Elastic constant C11, bulk modulus and lattice parameter a of crystals with the spinel structure

This entry lists 8 crystals with the spinel structure together with their elastic constant C11, bulk modulus and lattice parameter a, which I obtained from SevenNet-l3i5 calculations in SevenNet.

```
crystal	C11 (GPa)	bulk modulus (GPa)	a (Å)
Mg2PbO4	139	107.8	8.8674
ZnIn2O4	201	140.9	9.0609
Mn2GeO4	212	159.2	8.6846
MnGa2O4	203	166.4	8.5829
Mn2SiO4	206	170.7	8.5213
MgAl2O4	256	182.3	8.1711
ZnAl2O4	270	191.4	8.1772
Cr2GeO4	229	199.8	8.7762
```

On the whole, the bulk modulus is higher where the elastic constant C11 is higher. An exception I find is Mn2GeO4, whose elastic constant C11 (212 GPa) is higher than that of MnGa2O4 (203 GPa) while its bulk modulus (159.2 GPa) is lower than that of MnGa2O4 (166.4 GPa). The elastic constant C11 ranges from 139 GPa for Mg2PbO4 to 270 GPa for ZnAl2O4.